For 14 crystals that contain oxygen, the formation energy and volume per atom were computed at the PBE+D3(BJ) level with SIESTA. The values are given in the table. Unlike the other columns, the mean atomic mass was derived from the formula rather than calculated.

| crystal | formation energy (eV/atom) | volume per atom (Å³) | mean atomic mass (u) |
|---|---|---|---|
| Na2BeSiO4 (Pc) | -2.5087 | 10.69 | 18.4 |
| SiP2O7 (P6_3/m) | -2.1349 | 11.60 | 20.2 |
| Mg3ZnO4 (Cmmm) | -2.5530 | 9.57 | 25.3 |
| RbNaCl2O8 (R3m) | -0.5337 | 17.10 | 25.6 |
| MgGeO3 (R32) | -2.1438 | 9.97 | 29.0 |
| MgZnO2 (R3m) | -2.0952 | 12.10 | 30.4 |
| CaZn3O4 (P-43m) | -1.9346 | 13.21 | 37.5 |
| BaNaSrClO6 (F-43m) | -1.5587 | 12.49 | 37.9 |
| MgSnO3 (R32) | -2.1434 | 11.65 | 38.2 |
| MgZn3Cd2O6 (C2) | -1.5329 | 13.47 | 45.1 |
| Zn3CdO4 (P-43m) | -1.4411 | 12.94 | 46.6 |
| MgZnCdS2O (Cmc2_1) | -1.2529 | 18.40 | 47.0 |
| CsRb3As4O8 (Pm) | -1.5222 | 20.23 | 51.1 |
| ZnSn3O4 (Pmm2) | -1.2440 | 17.61 | 60.7 |

The volume per atom ranged from 9.57 Å³ for Mg3ZnO4 to 20.23 Å³ for CsRb3As4O8. In general, a higher formation energy went together with a larger volume per atom, although not in every case. Against this tendency, the formation energy of RbNaCl2O8 (-0.5337 eV/atom) exceeded that of CsRb3As4O8 (-1.5222 eV/atom), while the volume per atom of RbNaCl2O8, at 17.10 Å³, was smaller than that of CsRb3As4O8, at 20.23 Å³. A second deviation was observed for Zn3CdO4, whose formation energy of -1.4411 eV/atom exceeded the -1.5329 eV/atom of MgZn3Cd2O6, and whose volume per atom of 12.94 Å³ was nonetheless smaller than that of MgZn3Cd2O6 (13.47 Å³). The crystals MgZn3Cd2O6 and CsRb3As4O8 had nearly the same formation energy (-1.5329 eV/atom and -1.5222 eV/atom) but clearly different values of volume per atom (13.47 Å³ and 20.23 Å³).